Results for crystals of space group I4_1/amd that contain boron: Debye temperature and density of states near the Fermi level

This table gives calculated values of the Debye temperature and density of states near the Fermi level for 6 crystals of space group I4_1/amd that contain boron. All values come from PBEsol calculations run in the unnamed code.

| crystal | elastic Debye temperature (K) | DOS within 0.2 eV of the Fermi level (states/eV per atom) |
|---|---|---|
| TiB | 977.69 | 0.56 |
| MnB | 849.24 | 0.72 |
| MoB2 | 779.72 | 0.42 |
| MoB | 762.40 | 0.33 |
| TaB2 | 662.05 | 0.30 |
| WB | 566.07 | 0.29 |

With 977.69 K, the Debye temperature of TiB is the highest in this table. The Debye temperature of WB, 566.07 K, is the lowest. If you compare the density of states near the Fermi level and the Debye temperature column, you will see that a higher density of states near the Fermi level mostly goes with a higher Debye temperature. One exception is MnB, whose density of states near the Fermi level of 0.72 states/eV per atom is higher than the 0.56 states/eV per atom of TiB, whilst its Debye temperature, 849.24 K, is lower than 977.69 K.